## Results for crystals that contain selenium: band gaps

The band gaps of 10 crystals that contain selenium were computed with VASP, using r2SCAN, and are shown in the following table. Structural relaxation was done beforehand, with PBEsol. The mean atomic mass is given by the formula of each crystal and was not computed.

| crystal | structure | band gap (eV) | mean atomic mass (u) |
|---|---|---|---|
| Cd2SeS | Pmc2_1 | 1.358 | 83.96 |
| MgPbSeS | R3m | 1.074 | 85.63 |
| TiTlSeO | Pmm2 | 0.000 | 86.80 |
| NaGaTeSe | P4mm | 0.000 | 74.82 |
| Cd5SeS4 | R3m | 1.222 | 76.93 |
| FeSe3C | R-3c | 0.000 | 60.95 |
| ZnCuSe2 | R3m | 0.000 | 71.72 |
| GeBiSbSe4 | I-4m2 | 0.000 | 102.75 |
| Pb7Te6Se | C2/m | 0.891 | 163.93 |
| Pb4SeS3 | R-3m | 0.546 | 125.49 |

Two crystals of nearly equal mean atomic mass, MgPbSeS at 85.63 u and TiTlSeO at 86.80 u, have a clearly different band gap, namely 1.074 eV and 0.000 eV. In this table, the mean atomic mass and the band gap show no clear relation. The 4 crystals that contain sulfur have a mean band gap of 1.050 eV. For the others, the mean is 0.148 eV.